We start with a table of 8 crystals that contain silicon. Its columns show the formation energy, density and minimum direct gap, each calculated with VASP at the PBEsol level.

| crystal | structure | formation energy (eV/atom) | density (g/cm³) | minimum direct gap (eV) |
|---|---|---|---|---|
| La2MgSiO6 | R-3 | -3.3058 | 6.469 | 4.2 |
| Sc2ZnSiO6 | P2_1/c | -2.9399 | 4.857 | 4.3 |
| Si5Sn3 | P-43m | 0.1334 | 4.119 | 0.5 |
| SiO2 | Cc | -2.8837 | 2.145 | 5.6 |
| Si2Sn | Imm2 | 0.1142 | 3.971 | 0.6 |
| BaIn2Si2O8 | P-3 | -2.4153 | 4.163 | 3.1 |
| SiSe2 | P3_121 | -0.2978 | 4.161 | 1.6 |
| Si3CO8 | C2/m | -1.9253 | 4.064 | 3.1 |

There is a tendency here: the higher the formation energy, the smaller the minimum direct gap. It does not hold for every pair. Compared with La2MgSiO6, SiO2 has the higher formation energy (-2.8837 eV/atom against -3.3058 eV/atom), yet its minimum direct gap of 5.6 eV is larger than the 4.2 eV of La2MgSiO6. The mean minimum direct gap is 4.1 eV for the 5 crystals that contain oxygen, and 0.9 eV for those that do not. Of the crystals in the table, SiO2 has the largest minimum direct gap, at 5.6 eV, and Si5Sn3 has the smallest, at 0.5 eV.